# Density, mean nearest-neighbour distance and net spin moment per atom calculated for crystals that contain cobalt

Using the unnamed code with PBE+D3(BJ), we computed the density, mean nearest-neighbour distance and net spin moment per atom of 6 crystals that contain cobalt. The results are listed in the table. The mean atomic mass followed from the formula and was therefore not one of the calculated results.

| crystal | structure | density (g/cm³) | mean atomic mass (u) | mean nearest-neighbour distance (Å) | net moment per atom (μB) |
|---|---|---|---|---|---|
| Co5SbO12 | C2/m | 5.3 | 34 | 1.897 | 0.22 |
| VCoSe2S2 | P-6m2 | 5.3 | 55 | 2.355 | 0.14 |
| CoS | P4/nmm | 5.0 | 45 | 2.167 | 0.20 |
| CoNiO4 | P2/m | 5.0 | 30 | 1.871 | 0.17 |
| MnCo5O12 | C2/m | 4.9 | 30 | 1.874 | 0.42 |
| FeCoO4 | P2/m | 4.8 | 30 | 1.870 | 0.50 |

When the crystals were compared, those with a higher density mostly also had a larger mean nearest-neighbour distance. The trend was broken by Co5SbO12 and CoS: although the density of Co5SbO12 (5.3 g/cm³) was higher than that of CoS (5.0 g/cm³), its mean nearest-neighbour distance (1.897 Å) was smaller than that of CoS (2.167 Å).